Density and volume per atom of crystals of two elements

The table holds calculated density and volume per atom of 10 crystals of two elements. Method: PBEsol. Program: VASP. The mean atomic mass follows directly from the formula. It was not calculated.

```
crystal              density (g/cm³)  volume per atom (Å³)  mean atomic mass (u)
Al2Cu (P6/mmm)                  4.29                 15.17                    39
Ge15Sn (F-43m)                  5.33                 23.53                    76
ZnS (P6_3/mmc)                  4.22                 19.19                    49
ZrSi2 (Fddd)                    5.04                 16.20                    49
TaAs (rock salt)               12.01                 17.69                   128
Ba2C (antifluorite)             5.63                 28.19                    96
WGe (rock salt)                12.84                 16.59                   128
Al2O3 (Cmc2_1)                  2.55                 13.26                    20
PtBi (NiAs type)               14.84                 22.60                   202
NaF (CsCl type)                 3.13                 11.13                    21
```

Crystals with a higher mean atomic mass mostly have a larger volume per atom as well. Compare TaAs and Ge15Sn. For TaAs, the mean atomic mass is 128 u, for Ge15Sn it is 76 u. So the mean atomic mass of TaAs is higher. But the volume per atom of TaAs, 17.69 Å³, is smaller than that of Ge15Sn, 23.53 Å³. WGe and ZnS form a further exception. WGe has the higher mean atomic mass (128 u, with 49 u for ZnS). Its volume per atom is nevertheless smaller (16.59 Å³, with 19.19 Å³ for ZnS). The volume per atom is largest for Ba2C (28.19 Å³) and smallest for NaF (11.13 Å³).